Summary of minimum direct gap, mean nearest-neighbour distance and density across crystals of two elements

I've put the minimum direct gap, mean nearest-neighbour distance and density of 18 crystals of two elements into the table below. The figures come from PBE+D3(BJ) calculations run in GPAW. Just to be clear, the mean atomic masses are not computed results but are simply derived from the formulae.

```
crystal     structure  minimum direct gap (eV)  mean nearest-neighbour distance (Å)  mean atomic mass (u)  density (g/cm³)
CsAu        CsCl type                     1.50                                3.682                 164.9              7.1
YI3              C2/m                     2.50                                3.017                 117.4              4.7
AgI            P6_3mc                     1.42                                2.884                 117.4              6.2
HgI2         P4_2/nmc                     1.13                                2.844                 151.5              6.2
Na2S     antifluorite                     2.67                                2.786                  26.0              1.9
MgBr2       CdI2 type                     4.38                                2.672                  61.4              3.9
ZrS2        CdI2 type                     1.39                                2.554                  51.8              4.0
SrF2         fluorite                     6.97                                2.521                  41.9              4.2
GaSe            P-6m2                     0.79                                2.467                  74.3              5.0
GaAs             R-3m                     0.36                                2.465                  72.3              5.1
MoS2              R3m                     1.75                                2.399                  53.4              5.2
AlP          wurtzite                     2.44                                2.361                  29.0              2.4
WS3           P-42_1m                     1.10                                2.175                  70.0              3.9
GaN          wurtzite                     1.72                                1.978                  41.9              5.8
Ga2O3            R-3c                     2.59                                1.968                  37.5              6.2
SiC          P6_3/mmc                     1.56                                1.786                  20.0              2.1
SnH4             Pban                     4.93                                1.717                  24.5              2.6
CrO3             Ama2                     2.04                                1.624                  25.0              2.8
```

The mean nearest-neighbour distance ranges from 1.624 Å for CrO3 up to 3.682 Å for CsAu. On the whole, crystals with a higher mean atomic mass also have a larger mean nearest-neighbour distance, though not without exceptions. WS3 has a higher mean atomic mass than Na2S (70.0 u against 26.0 u), but its mean nearest-neighbour distance, 2.175 Å, is smaller than that of Na2S, 2.786 Å.